The table lists the density and volume per atom of 8 crystals that contain selenium, calculated with PBE in VASP. The mean atomic mass is not a result of the calculations. It follows directly from the chemical formula. With PBE, volumes tend to come out slightly too large, so the calculated densities are slightly too low.

```
crystal          structure  density (g/cm³)  volume per atom (Å³)  mean atomic mass (u)
TiW3Se               Pm-3m            11.67                 19.30                 135.7
SmAuSe3   cubic perovskite             7.47                 25.98                 116.8
Zr2TeSe              P-3m1             7.20                 22.44                  97.3
PdPt2Se3            P4/mmm             6.63                 30.62                 122.2
ScInTeSe                Cm             5.36                 28.39                  91.6
CdSe                  P2_1             4.61                 34.44                  95.7
Be3TeSe2             P-4m2             4.52                 19.12                  52.1
CdSe4                 Pmm2             3.85                 36.94                  85.7
```

A higher density usually goes together with a higher mean atomic mass in this table. The trend is broken by SmAuSe3 and PdPt2Se3. With 7.47 g/cm³, SmAuSe3 has a higher density than PdPt2Se3 with 6.63 g/cm³, but the mean atomic mass of SmAuSe3 (116.8 u) is lower than that of PdPt2Se3 (122.2 u).

PdPt2Se3 is the less dense of the two even though its atoms are heavier. The reason is that they take up more room: the volume per atom is 30.62 Å³ for PdPt2Se3 against 25.98 Å³ for SmAuSe3. CdSe and Be3TeSe2 differ little in density (4.61 g/cm³ against 4.52 g/cm³) but clearly in mean atomic mass (95.7 u against 52.1 u). TiW3Se has the highest density (11.67 g/cm³) and CdSe4 the lowest (3.85 g/cm³).